Band gap, Young's modulus and elastic constant C33 for a set of crystals of space group R-3m

The table lists the band gap, Young's modulus and elastic constant C33 of 9 crystals of space group R-3m, all calculated with rVV10 in the unnamed plane-wave code.

| crystal | band gap (eV) | Young's modulus (GPa) | C33 (GPa) |
|---|---|---|---|
| Hf3TiTe8 | 0.00 | 33.11 | 37.83 |
| ZnCl2 | 3.71 | 32.00 | 31.19 |
| MgSc2Se4 | 1.42 | 24.08 | 37.54 |
| Sc2SnTe4 | 0.41 | 44.25 | 49.35 |
| Sc2GeTe4 | 0.73 | 48.81 | 51.53 |
| C | 0.00 | 273.15 | 42.18 |
| Bi2TeSe2 | 0.45 | 53.24 | 45.60 |
| ZnCdC2N4 | 2.08 | 60.36 | 308.53 |
| CdI2 | 2.02 | 23.20 | 27.07 |

The elastic constant C33 ranged from 27.07 GPa for CdI2 to 308.53 GPa for ZnCdC2N4. Crystals with a higher elastic constant C33 mostly had a higher Young's modulus as well. One counterexample was Sc2GeTe4, whose elastic constant C33 of 51.53 GPa was higher than that of C, at 42.18 GPa. Its Young's modulus, 48.81 GPa, was nevertheless lower than the 273.15 GPa found for C.